Point defects in crystals that contain tellurium compared by maximum gap near the Fermi level, distance to the site's neighbours and change in volume per atom

The table below gives the calculated maximum gap near the Fermi level, distance to the site's neighbours and change in volume per atom of 13 point defects in crystals that contain tellurium, obtained with HSE06 in VASP.

| crystal | crystal structure | defect | max. gap near the Fermi level (eV) | mean distance to neighbours (Å) | change in volume (%) |
|---|---|---|---|---|---|
| Te | P3_121 | 5.56% Be | 0.380 | 2.4371 | -8.2 |
| CuAgHgGeTe4 | I-4 | Na-doped, cell of 40 atoms | 0.465 | 3.0067 | 1.4 |
| Bi2TeO2 | I4/mmm | 25% Sb | 0.487 | 2.1297 | -0.6 |
| AgInTe2 | P-4m2 | Ga-doped, cell of 32 atoms | 0.738 | 2.6643 | -1.3 |
| Ag2HgSiTe2Se2 | C2 | Cu-doped, cell of 32 atoms | 0.847 | 2.5917 | -2.1 |
| MgCu2GeTe4 | I-42m | 5% As | 0.854 | 2.4310 | -1.7 |
| VAg3Te4 | P-43m | 12.5% Bi | 0.928 | 2.7798 | 0.2 |
| Ga2CuAgTe2Se2 | C2 | I-doped, cell of 40 atoms | 1.019 | 2.8477 | 1.4 |
| CdTe | wurtzite | Sn-doped, cell of 36 atoms | 1.052 | 3.0620 | 1.6 |
| PbTe | rock salt | P-doped, cell of 32 atoms | 1.288 | 3.1196 | -0.1 |
| ZnTe | zinc blende | 3.7% Cl | 1.846 | 2.6843 | 0.2 |
| BeTe | zinc blende | 6.25% S | 2.619 | 2.1781 | -2.4 |
| MgTe | wurtzite | 12.5% Be | 3.146 | 2.5185 | -4.7 |

The distance to the site's neighbours generally follows the change in volume per atom: where one is larger, the other is usually larger. One exception is Bi2TeO2 with 25% Sb, whose change in volume per atom of -0.6 % is larger than the -4.7 % of MgTe with 12.5% Be, whilst its distance to the site's neighbours, 2.1297 Å, is smaller than 2.5185 Å. The largest change in volume per atom belongs to Sn-doped CdTe (1.6 %), the smallest change in volume per atom to Te with 5.56% Be (-8.2 %).